# Computed elastic constant C12, Young's modulus, elastic constant C33 and minimum optical phonon frequency of crystals of space group R3m

The table lists the elastic constant C12, Young's modulus, elastic constant C33 and minimum optical phonon frequency of 11 crystals of space group R3m, which we calculate with SevenNet-0 in SevenNet 0.13.0.

| crystal | C12 (GPa) | Young's modulus (GPa) | C33 (GPa) | min. optical phonon at Γ (cm⁻¹) |
|---|---|---|---|---|
| ZnGeAsP | 49.68 | 35.47 | 115.90 | 61 |
| Si3SnC4 | 45.79 | 44.73 | 65.39 | 42 |
| BaZrO2F2 | 117.38 | 71.56 | 179.61 | 62 |
| MgZn4S5 | 51.24 | 74.25 | 116.44 | 46 |
| Al3Ga2As5 | 44.10 | 80.23 | 114.92 | 47 |
| Al3Ga2As4P | 47.03 | 83.47 | 118.76 | 48 |
| LaLuCO | 84.11 | 97.52 | 173.23 | 77 |
| CaPt3PbO8 | 107.22 | 102.57 | 144.36 | 75 |
| HfTaC | 149.89 | 160.32 | 307.82 | 122 |
| Ga4InN5 | 111.91 | 191.95 | 324.57 | 67 |
| Al4InN5 | 120.53 | 226.10 | 389.29 | 84 |

Al4InN5 has the highest Young's modulus in the table (226.10 GPa), and ZnGeAsP has the lowest Young's modulus (35.47 GPa). Sorting by Young's modulus, we find that the elastic constant C33 mostly rises along with it. Al3Ga2As4P departs from this tendency. Its Young's modulus is higher than that of BaZrO2F2 (83.47 GPa against 71.56 GPa), but its elastic constant C33 is lower (118.76 GPa against 179.61 GPa). The mean Young's modulus is 66.39 GPa among the 3 crystals that contain arsenic and 121.12 GPa among the others.